**Crystals of four elements and their calculated mean nearest-neighbour distance, formation energy and density of states near the Fermi level**

For 12 crystals of four elements, the table reports mean nearest-neighbour distance, formation energy and density of states near the Fermi level as obtained from calculations with PBEsol. These calculations were carried out in VASP 6.6.1. Mean atomic masses are fixed by the composition. They do not depend on the calculations. Such results say nothing about whether each crystal can actually be made. Some of the crystals have so far been described only on paper.

| crystal | mean nearest-neighbour distance (Å) | formation energy (eV/atom) | DOS within 0.2 eV of the Fermi level (states/eV per atom) | mean atomic mass (u) |
|---|---|---|---|---|
| CuAgAu2Sn4 (P2/m) | 2.73 | -0.1317 | 0.33 | 130 |
| Zn2CdTeSe2 (Imm2) | 2.67 | -0.3204 | 0.26 | 88 |
| Mn4PbTe4Se (R3m) | 2.67 | 0.0443 | 0.58 | 102 |
| Ni2CuAgSn4 (P2/m) | 2.58 | -0.1684 | 0.41 | 95 |
| CuBiTeO (P4/nmm) | 2.49 | -0.6037 | 0.08 | 104 |
| LiScVS4 (P2/m) | 2.42 | -1.3084 | 0.54 | 33 |
| Ti2FeSe2S2 (C2/m) | 2.35 | -1.1134 | 0.56 | 53 |
| In3AgSe2N2 (P-4m2) | 2.34 | -0.1055 | 0.18 | 80 |
| Zr2Hf2PC3 (R-3m) | 2.33 | -1.0697 | 0.16 | 76 |
| GaSbAsN (R3m) | 2.30 | 0.1499 | 0.43 | 70 |
| TaRuPb2O6 (Pmm2) | 2.08 | -1.7038 | 0.30 | 79 |
| AlGa3SbN3 (P3m1) | 2.03 | -0.3730 | 0.15 | 50 |

Across the table, the mean nearest-neighbour distance is largest for CuAgAu2Sn4 and smallest for AlGa3SbN3. The two values are 2.73 Å and 2.03 Å. Crystals with a larger mean nearest-neighbour distance tend to have a higher mean atomic mass. One exception concerns LiScVS4 and TaRuPb2O6. Of the two, LiScVS4 has the larger mean nearest-neighbour distance, at 2.42 Å compared with 2.08 Å. Its mean atomic mass of 33 u is nevertheless lower than the 79 u found for TaRuPb2O6.